## Density, volume per atom and formation energy for a set of crystals that contain aluminium

The values of density, volume per atom and formation energy in this table are calculated, not measured. They come from r2SCAN runs in GPAW 26.7.0 for 9 crystals that contain aluminium. The mean atomic mass is not a calculated result. It follows from the formula.

| crystal | structure | density (g/cm³) | mean atomic mass (u) | volume per atom (Å³) | formation energy (eV/atom) |
|---|---|---|---|---|---|
| Al5Cu | P4/mmm | 3.6 | 33.08 | 15.1 | -0.059 |
| Al2InAs2N | Imm2 | 4.7 | 55.44 | 19.7 | -0.426 |
| Al3SbAsP | P3m1 | 3.5 | 51.43 | 24.1 | -0.493 |
| Al3Ga5As8 | Cm | 4.7 | 64.31 | 22.9 | -0.522 |
| AlGaIn2Se4 | I-42m | 5.1 | 80.28 | 26.0 | -0.690 |
| Zr10AlGaSn6 | P-31m | 7.4 | 95.62 | 21.4 | -0.703 |
| AlBN2 | P3m1 | 3.3 | 16.45 | 8.2 | -1.079 |
| YAl2GaN4 | P-42m | 4.5 | 33.58 | 12.5 | -1.185 |
| YAl3N4 | Pmmm | 4.6 | 28.23 | 10.1 | -1.262 |

The density ranges from 3.3 g/cm³ for AlBN2 to 7.4 g/cm³ for Zr10AlGaSn6. Sorting by mean atomic mass roughly sorts by density in the same direction. The match is not exact.

Compare Al3SbAsP with YAl3N4. The mean atomic mass of Al3SbAsP is higher, at 51.43 u versus 28.23 u. Its density, at 3.5 g/cm³ versus 4.6 g/cm³, is lower all the same. Al3SbAsP has heavier atoms, yet it is less dense than YAl3N4. Its atoms take up more room, 24.1 Å³ per atom against 10.1 Å³. Density is mean atomic mass over volume per atom, so this accounts for the difference. The mean density is 5.4 g/cm³ for the 4 crystals that contain gallium. It is 3.9 g/cm³ for the remaining ones.